**A table of crystals of space group I-4m2 and their density of states near the Fermi level and Fermi velocity**

We calculated the density of states near the Fermi level and Fermi velocity of 6 crystals of space group I-4m2. The method was LDA, and the program was SIESTA 5.4.2. The results fill the table below. Before these calculations, the structures had been relaxed with PBE. One column needs no calculation. The mean atomic mass comes straight from the formula.

| crystal | DOS within 0.2 eV of the Fermi level (states/eV per atom) | mean Fermi velocity (×10⁵ m/s) | mean atomic mass (u) |
|---|---|---|---|
| TaAl2Ni | 0.8 | 3.203 | 73.4 |
| GaPb | 0.6 | 10.081 | 138.5 |
| SnPb | 0.6 | 11.567 | 163.0 |
| GePb | 0.5 | 11.249 | 139.9 |
| GaSn | 0.5 | 10.976 | 94.2 |
| SiPb | 0.5 | 11.537 | 117.6 |

In most cases, the crystal with the higher Fermi velocity also has the higher mean atomic mass. The tendency does not hold for GaSn and GaPb. With 10.976 ×10⁵ m/s against 10.081 ×10⁵ m/s, GaSn has the higher Fermi velocity, but with 94.2 u against 138.5 u, its mean atomic mass is lower. SnPb and SiPb nearly match in Fermi velocity (11.567 ×10⁵ m/s and 11.537 ×10⁵ m/s). Their mean atomic mass values, 163.0 u and 117.6 u, are far apart. The Fermi velocity ranges from 3.203 ×10⁵ m/s for TaAl2Ni up to 11.567 ×10⁵ m/s for SnPb. Look at SiPb 11.537 ×10⁵ m/s, GePb 11.249 ×10⁵ m/s, SnPb 11.567 ×10⁵ m/s. Only one element changes, down a single group, yet the Fermi velocity changes direction along the way.